# Calculated values of elastic constant C44, elastic constant C33 and lattice parameter a for crystals of space group R32

This table collects calculated values of elastic constant C44, elastic constant C33 and lattice parameter a for 10 crystals of space group R32. The calculations used r2SCAN as implemented in the unnamed plane-wave code. The column of mean atomic masses is taken from the formulas rather than computed.

```
crystal  C44 (GPa)  C33 (GPa)   a (Å)  mean atomic mass (u)
TaMo2N3      160.7        761  5.0147                    69
AlInO3        88.5        318  5.1805                    38
GaInO3        73.3        283  5.2680                    47
CdSnO3        53.9        221  5.5688                    56
YTlO3         39.7        166  5.7435                    68
GaInS3        22.1        141  6.3886                    56
GaInSe3       13.2        111  6.7326                    84
W5Mo3        167.7        416  7.1348                   151
Nb3W5        116.4        317  7.2583                   150
GaInTe3        4.1         78  7.3027                   113
```

The elastic constant C33 is highest for TaMo2N3 (761 GPa). It is lowest for GaInTe3 (78 GPa). Where the elastic constant C33 is higher, the elastic constant C44 is usually higher too. The tendency does not hold for TaMo2N3 and W5Mo3. Although the elastic constant C33 is higher for TaMo2N3, at 761 GPa compared with 416 GPa, its elastic constant C44 of 160.7 GPa is lower than the 167.7 GPa of W5Mo3. A mean elastic constant C33 of 153 GPa holds for the 4 crystals that contain gallium. The rest have a mean of 366 GPa.